Computed formation energy and volume per atom of some crystals that contain iridium

The table below lists the formation energy and volume per atom of 7 crystals that contain iridium, as calculated with SevenNet-0 in SevenNet. Unlike the other columns, the mean atomic mass was not calculated but taken from the formula.

```
crystal      structure  formation energy (eV/atom)  volume per atom (Å³)  mean atomic mass (u)
Li2IrO3           C2/m                     −1.1117                13.239                 42.35
Co6Pd3Ir            Pm                      0.1080                12.856                 86.51
Ni2PdIrGe4          Pm                     −0.3758                14.973                 88.32
TaCo2Ir         P4/mmm                     −0.3525                13.135                122.76
Co2PtIr           C2/m                      0.0115                13.297                126.29
IrMo             P-3m1                     −0.0749                15.250                144.09
TaIr3       Cu3Au type                     −0.6842                15.155                189.40
```

By and large, mean atomic mass and volume per atom rise together in this table, with a higher mean atomic mass usually meaning a larger volume per atom. An exception is Co6Pd3Ir: its mean atomic mass is higher than that of Li2IrO3 (86.51 u against 42.35 u), yet its volume per atom is smaller (12.856 Å³ against 13.239 Å³).